**Crystals that contain antimony: maximum zone-centre phonon frequency without LO shift, formation energy and density**

The table lists the maximum zone-centre phonon frequency without LO shift, formation energy and density of 9 crystals that contain antimony. All values were calculated with MACE-MPA-0+D3(BJ) in MACE.

<table>
<tr><th>crystal</th><th>structure</th><th>max. phonon at Γ, no LO shift (cm⁻¹)</th><th>formation energy (eV/atom)</th><th>density (g/cm³)</th></tr>
<tr><td>Ca2InSbO6</td><td>P4/mmm</td><td>789</td><td>−2.2073</td><td>5.1</td></tr>
<tr><td>KSbS2</td><td>R-3m</td><td>234</td><td>−0.8238</td><td>3.6</td></tr>
<tr><td>Ga6SbAs5</td><td>P3m1</td><td>259</td><td>−0.2649</td><td>5.3</td></tr>
<tr><td>Bi5SbTe8Se</td><td>Cm</td><td>164</td><td>−0.2549</td><td>7.6</td></tr>
<tr><td>BiSbTe2Se</td><td>Pm</td><td>175</td><td>−0.2520</td><td>7.1</td></tr>
<tr><td>Sb4Te3S3</td><td>Cm</td><td>234</td><td>−0.2089</td><td>5.8</td></tr>
<tr><td>Sb2Te2Se</td><td>Pm</td><td>183</td><td>−0.1952</td><td>6.4</td></tr>
<tr><td>Sb2Te2Se</td><td>P-1</td><td>184</td><td>−0.1935</td><td>6.4</td></tr>
<tr><td>Al2GaInSb4</td><td>P-42m</td><td>300</td><td>−0.0768</td><td>5.0</td></tr>
</table>

The density and the maximum zone-centre phonon frequency without LO shift tend to move in opposite directions. A higher density mostly goes with a lower maximum zone-centre phonon frequency without LO shift. The tendency does not hold for Ca2InSbO6 and KSbS2. The density of Ca2InSbO6 is higher (5.1 g/cm³, against 3.6 g/cm³ for KSbS2). Its maximum zone-centre phonon frequency without LO shift is higher (789 cm⁻¹, against 234 cm⁻¹).